Calculated degrees of spin polarisation near the Fermi level of crystals that contain platinum

In the following table, 6 crystals that contain platinum are compared by their degrees of spin polarisation near the Fermi level, as calculated with PBEsol in SIESTA 5.4.2. Before these calculations, all structures had been relaxed using PBE. Unlike the other columns, the mean atomic mass is derived from the formula rather than from the calculations.

| crystal | structure | mean atomic mass (u) | degree of spin polarisation (%) |
|---|---|---|---|
| Ni5Pt | Pmmm | 81 | 76 |
| FeNi2Pt | R-3m | 92 | 66 |
| MnFePdPt | Pmmm | 103 | 61 |
| FeNiPdPt | Pmmm | 104 | 57 |
| Cs2MnPtI6 | P-3m1 | 128 | 9 |
| NiPdPt2 | Pmmm | 139 | 40 |

As a rule, though with some exceptions, the degree of spin polarisation near the Fermi level is lower for crystals whose mean atomic mass is higher. The tendency does not hold for NiPdPt2 and Cs2MnPtI6: NiPdPt2 has the higher mean atomic mass of the two, 139 u against 128 u, but its degree of spin polarisation near the Fermi level, 40 %, is higher than that of Cs2MnPtI6, 9 %. Of the crystals listed, Ni5Pt has the highest degree of spin polarisation near the Fermi level, at 76 %, and Cs2MnPtI6 has the lowest, at 9 %.